## Calculated Fermi velocity and volume per atom of crystals of space group P3m1

The table below holds 8 crystals of space group P3m1. Its columns give the Fermi velocity and volume per atom. The values come from calculations with LDA in GPAW 26.7.0. The column for mean atomic mass comes from the chemical formula alone.

| crystal | mean Fermi velocity (×10⁵ m/s) | mean atomic mass (u) | volume per atom (Å³) |
|---|---|---|---|
| ZnCuO2 | 2.294 | 40 | 11.0 |
| CdCuO2 | 1.920 | 52 | 12.9 |
| GePbCS | 5.619 | 81 | 18.0 |
| VWMoC | 2.761 | 86 | 12.5 |
| GePbSeC | 8.164 | 93 | 19.0 |
| ZnGaNiBi | 8.227 | 101 | 17.7 |
| InAuSb2 | 6.660 | 139 | 30.0 |
| InCuAu2 | 9.800 | 143 | 16.6 |

The mean atomic mass and the Fermi velocity tend to go together. A higher mean atomic mass mostly comes with a higher Fermi velocity. An exception appears with CdCuO2 and ZnCuO2. Of the two, CdCuO2 has the higher mean atomic mass: 52 u versus 40 u. Its Fermi velocity, however, is lower: 1.920 ×10⁵ m/s versus 2.294 ×10⁵ m/s.